For 11 crystals of space group R3m that contain tellurium, the table gives the densities as calculated with SevenNet-0. The calculations were run in SevenNet 0.13.0. The mean atomic mass is taken from the formula of each crystal and does not come from the calculations.

| crystal | mean atomic mass (u) | density (g/cm³) |
|---|---|---|
| Al2TeC | 48 | 4.17 |
| LiGaTe2 | 83 | 4.55 |
| Cu3TeS3Cl | 56 | 4.56 |
| MnZnTe2 | 94 | 5.05 |
| MgZnCd3Te5 | 106 | 5.11 |
| Zn5Te4Se | 92 | 5.37 |
| ZnCdTeSe | 96 | 5.38 |
| Cd4Te3Se | 114 | 5.44 |
| ZnCd4Te4Se | 110 | 5.44 |
| GeTe | 100 | 5.85 |
| CdPbTeS | 120 | 7.24 |

At 7.24 g/cm³, the density of CdPbTeS is the highest in this set, while Al2TeC has the lowest density, 4.17 g/cm³. As a general tendency, the mean atomic mass and the density rise together: crystals whose mean atomic mass is higher usually have a higher density.

One exception is MgZnCd3Te5 compared with ZnCdTeSe: its mean atomic mass is higher, 106 u against 96 u, but its density of 5.11 g/cm³ is lower than the 5.38 g/cm³ of ZnCdTeSe. Density depends on the mean atomic mass and the volume per atom, and for MgZnCd3Te5 the second of these decides the outcome. Each atom occupies 34.585 Å³, compared with 29.676 Å³ in ZnCdTeSe, which makes MgZnCd3Te5 the less dense crystal despite its heavier atoms. The 5 crystals that contain cadmium have a mean density of 5.72 g/cm³, against 4.92 g/cm³ for the rest.